Computed work function and density of states near the Fermi level for films with (110) faces that contain silicon

For 11 films with (110) faces that contain silicon, the work function and density of states near the Fermi level were calculated with WC in SIESTA and are given in the table. Structure relaxation had been done separately with PBEsol.

| crystal | crystal structure | film | work function (eV) | DOS within 0.2 eV of the Fermi level (states/eV per atom) |
|---|---|---|---|---|
| BaCaSi4(110) | C222_1 | 13.0 Å | 2.417 | 0.34 |
| YAlSi(110) | Cmcm | 3.7 Å | 2.833 | 0.79 |
| ZrTiSi4(110) | F222 | 8.5 Å | 3.722 | 0.60 |
| Ti7Ru14Si5Pb2(110) | – | 15 Å, Pb at the surface | 3.939 | 0.47 |
| TiVSi4(110) | F222 | 6.1 Å | 4.071 | 0.81 |
| TiRu2Si(110) | – | 15 Å, Si at the surface | 4.213 | 0.30 |
| TaNiSi(110) | half-Heusler | 4.0 Å | 4.292 | 1.38 |
| Fe3Si(110) | Fm-3m | 5.9 Å | 4.668 | 0.91 |
| WMoSi4(110) | Cmme | 7.8 Å | 4.741 | 0.42 |
| CoSi2(110) | – | 11 Å, Si at the surface | 4.768 | 0.45 |
| NiPtSi2(110) | P4mm | 9.2 Å | 4.810 | 0.23 |

Within this table, the work function cannot be read from the density of states near the Fermi level. NiPtSi2(110) has the largest work function in the set, 4.810 eV, while BaCaSi4(110) has the smallest work function, 2.417 eV.